### Crystals that contain potassium: maximum zone-centre phonon frequency without LO shift, band gap and effective hole mass from calculation

We calculated the maximum zone-centre phonon frequency without LO shift, band gap and effective hole mass of 7 crystals that contain potassium using PBEsol as implemented in the unnamed code. The table below collects the values.

```
crystal,"max. phonon at Γ, no LO shift (cm⁻¹)",band gap (eV),hole mass (mₑ)
RbKAs2F12 (P-1),706,5.341,5.4
KLiNb2O6 (R3m),913,2.481,1.6
KAuS (Cmcm),330,1.922,0.8
K4PdPt (R-3m),120,0.849,1.5
K2GaInS4 (I-4),357,2.179,0.7
KTlPb2I6 (P4/mmm),123,1.302,0.1
KLaHf2O6 (I-42m),798,4.057,1.2
```

No crystal in the table exceeded the band gap of RbKAs2F12, which came to 5.341 eV, and none fell below the 0.849 eV of K4PdPt. Where the maximum zone-centre phonon frequency without LO shift was higher, the band gap was usually larger too. One exception was KLiNb2O6 compared with RbKAs2F12. Its maximum zone-centre phonon frequency without LO shift was higher, at 913 cm⁻¹ versus 706 cm⁻¹, but its band gap, at 2.481 eV, was smaller than the 5.341 eV of RbKAs2F12.